Table of formation energy, density and mean nearest-neighbour distance for crystals that contain tin

Below are the formation energy, density and mean nearest-neighbour distance of 12 crystals that contain tin. The calculations used HSE06 as implemented in the unnamed code. The mean atomic mass is not a calculated result. It follows directly from the formula.

| crystal | structure | formation energy (eV/atom) | density (g/cm³) | mean nearest-neighbour distance (Å) | mean atomic mass (u) |
|---|---|---|---|---|---|
| Au8Sn | I4/mmm | -0.013 | 17.24 | 2.9209 | 188 |
| NiAuPd4Sn2 | Pmmm | -0.476 | 12.06 | 2.7799 | 115 |
| CoRu5Sn6 | C2/m | -0.193 | 9.15 | 2.6609 | 106 |
| In2Cu2SnSb | P-4m2 | -0.003 | 7.47 | 2.7803 | 100 |
| InNiSn | half-Heusler | -0.236 | 8.31 | 2.6672 | 97 |
| CoSn | P6/mmm | 0.165 | 9.02 | 2.5704 | 89 |
| SnSeS | P4/mbm | -0.163 | 5.27 | 2.5013 | 77 |
| CdSn5S6 | C2/m | -0.395 | 5.12 | 2.7369 | 75 |
| Cr3Sn | P6_3/mmc | 0.976 | 8.10 | 2.4120 | 69 |
| Ba3Ti2SnO9 | P-3m1 | -2.904 | 6.54 | 2.1530 | 51 |
| VSnO2 | R-3m | -1.916 | 6.17 | 2.1062 | 50 |
| SiGe2SnO8 | Immm | -1.880 | 6.06 | 1.8387 | 35 |

Crystals with a higher mean atomic mass mostly have a larger mean nearest-neighbour distance as well. CoRu5Sn6 and CdSn5S6 go against this tendency. CoRu5Sn6 has the higher mean atomic mass (106 u against 75 u), yet its mean nearest-neighbour distance is smaller: 2.6609 Å against 2.7369 Å. Of all entries, Au8Sn has the largest mean nearest-neighbour distance (2.9209 Å) and SiGe2SnO8 the smallest mean nearest-neighbour distance (1.8387 Å).